### Computed Debye temperature and volume per atom for a set of crystals of space group P-6m2

This entry collects the Debye temperature and volume per atom of 11 crystals of space group P-6m2. The values are results of SevenNet-0 calculations performed with SevenNet 0.13.0.

```
crystal    elastic Debye temperature (K)  volume per atom (Å³)
NaLiHg                            125.46                  24.6
Zr3Hf4Al                          139.95                  22.0
YFePt4                            227.86                  17.8
Ti6AlSn                           231.30                  17.4
InNi2Sb                           234.26                  17.4
RbCaCO3F                          362.16                  15.7
NbIr6Mo                           273.13                  15.0
La2ScFeO6                         394.27                  15.0
Ta3Nb2N5                          531.76                  11.0
TaNb5N6                           465.52                  10.9
MnCo3                             486.89                  10.4
```

Crystals with a higher Debye temperature tend, on the whole, to have a smaller volume per atom. Compare RbCaCO3F and NbIr6Mo: the Debye temperature is higher for RbCaCO3F (362.16 K against 273.13 K), whereas the volume per atom of RbCaCO3F is larger (15.7 Å³ against 15.0 Å³). This does not follow the tendency. The volume per atom ranges from 10.4 Å³ for MnCo3 to 24.6 Å³ for NaLiHg.